Calculated Fermi velocity, lattice parameter c and density of states near the Fermi level of crystals of the NiAs type

This exercise uses calculated data for 6 crystals of the NiAs type. The table gives Fermi velocity, lattice parameter c and density of states near the Fermi level, obtained with LDA in GPAW. The mean atomic masses require no calculation. They are taken from the formulas.

```json
[
  {"crystal": "BP", "mean atomic mass (u)": 20.9, "mean Fermi velocity (×10⁵ m/s)": 10.446, "c (Å)": 5.00, "DOS within 0.2 eV of the Fermi level (states/eV per atom)": 0.2},
  {"crystal": "AuSn", "mean atomic mass (u)": 157.8, "mean Fermi velocity (×10⁵ m/s)": 11.458, "c (Å)": 5.53, "DOS within 0.2 eV of the Fermi level (states/eV per atom)": 0.3},
  {"crystal": "PdSb", "mean atomic mass (u)": 114.1, "mean Fermi velocity (×10⁵ m/s)": 8.210, "c (Å)": 5.52, "DOS within 0.2 eV of the Fermi level (states/eV per atom)": 0.4},
  {"crystal": "PdGe", "mean atomic mass (u)": 89.5, "mean Fermi velocity (×10⁵ m/s)": 7.200, "c (Å)": 5.37, "DOS within 0.2 eV of the Fermi level (states/eV per atom)": 0.5},
  {"crystal": "AlRu", "mean atomic mass (u)": 64.0, "mean Fermi velocity (×10⁵ m/s)": 4.473, "c (Å)": 7.85, "DOS within 0.2 eV of the Fermi level (states/eV per atom)": 0.7},
  {"crystal": "TiAs", "mean atomic mass (u)": 61.4, "mean Fermi velocity (×10⁵ m/s)": 3.051, "c (Å)": 6.03, "DOS within 0.2 eV of the Fermi level (states/eV per atom)": 0.8}
]
```

- For AlRu the lattice parameter c is 7.85 Å, the largest value in the table. For BP it is 5.00 Å, the smallest value.
- Compare any two crystals in the table. In most cases, the one with the larger lattice parameter c also has the higher density of states near the Fermi level.
- An example against the trend is AuSn compared with PdGe. With 5.53 Å against 5.37 Å, AuSn has the larger lattice parameter c. Its density of states near the Fermi level, however, is lower: 0.3 states/eV per atom against 0.5 states/eV per atom.